### Table of Poisson's ratio and c-axis lattice thermal conductivity at 300 K: crystals of space group P-4m2

The Poisson's ratio and c-axis lattice thermal conductivity at 300 K of 10 crystals of space group P-4m2 were computed in UPET 0.3.1 at the PET-OMat-S level and are listed here.

| crystal | Poisson's ratio | c-axis lattice thermal conductivity at 300 K (W/(m K)) |
|---|---|---|
| B2SbAs | 0.164 | 180 |
| SiC3 | 0.147 | 162 |
| ScAl5N6 | 0.273 | 51 |
| SiGe3 | 0.199 | 43 |
| Si7Ge | 0.215 | 42 |
| Al2CO | 0.222 | 34 |
| ScAlGa2N4 | 0.294 | 34 |
| Al3AsP2 | 0.260 | 27 |
| InAlSb2 | 0.278 | 12 |
| Cd2TeSe | 0.340 | 4 |

The Poisson's ratio ranges from 0.147 for SiC3 to 0.340 for Cd2TeSe. As the c-axis lattice thermal conductivity at 300 K increases, the Poisson's ratio mostly decreases. The tendency fails for ScAl5N6 and Si7Ge. Although ScAl5N6 has the higher c-axis lattice thermal conductivity at 300 K, 51 W/(m K) against 42 W/(m K), its Poisson's ratio of 0.273 is higher than the 0.215 of Si7Ge. The 3 crystals that contain silicon have a mean Poisson's ratio of 0.187, the others one of 0.262.